## Crystals of space group P3m1 that contain carbon: calculated volume per atom and formation energy

For each of 19 crystals of space group P3m1 that contain carbon, the volume per atom and formation energy were calculated using LDA as implemented in GPAW 26.7.0, and the results are collected in the following table.

| crystal | volume per atom (Å³) | formation energy (eV/atom) |
|---|---|---|
| Zr3Mo3C2N4 | 10.88 | -0.923 |
| TiTa5Al2C4 | 12.71 | -0.692 |
| WMoSi2C4 | 11.28 | 0.292 |
| GePb3C2 | 21.16 | 1.148 |
| Si3Ge2SnC2 | 16.48 | 0.399 |
| Si2C | 12.01 | 0.446 |
| HfWC | 13.51 | -0.463 |
| Si3GeC2 | 12.74 | 0.061 |
| Hf3Mo3C2N4 | 10.74 | -0.927 |
| Si4Ge3Sn2C3 | 16.63 | 0.403 |
| AlWMoC | 12.65 | -0.096 |
| Ti3Mo3C2N4 | 9.66 | -1.057 |
| ZrSi3Ge2C2 | 14.91 | 0.068 |
| Mo3Si5C8 | 10.99 | 0.181 |
| HfSi3Ge2C2 | 14.81 | 0.085 |
| Si3Ge5Sn3C | 22.08 | 0.269 |
| GeSiC2 | 10.97 | 0.083 |
| Nb2Cr2SiC3 | 10.64 | -0.258 |
| Si2GeSnC2 | 15.04 | 0.397 |

The formation energy ranges from -1.057 eV/atom for Ti3Mo3C2N4 to 1.148 eV/atom for GePb3C2. There is a broad tendency for the formation energy to increase with the volume per atom: entries with a larger volume per atom mostly show a higher formation energy. HfWC and Mo3Si5C8 provide a counterexample. The volume per atom of HfWC is larger (13.51 Å³ against 10.99 Å³), but the formation energy of HfWC is lower (-0.463 eV/atom against 0.181 eV/atom). ZrSi3Ge2C2 and Si2C also run counter to the trend: although the volume per atom of ZrSi3Ge2C2 is larger (14.91 Å³ compared with 12.01 Å³), its formation energy, at 0.068 eV/atom, is lower than that of Si2C, at 0.446 eV/atom. In the series Ti3Mo3C2N4 -1.057 eV/atom, Zr3Mo3C2N4 -0.923 eV/atom, Hf3Mo3C2N4 -0.927 eV/atom, only one element is replaced by members further down its group, but the formation energy follows no uniform direction.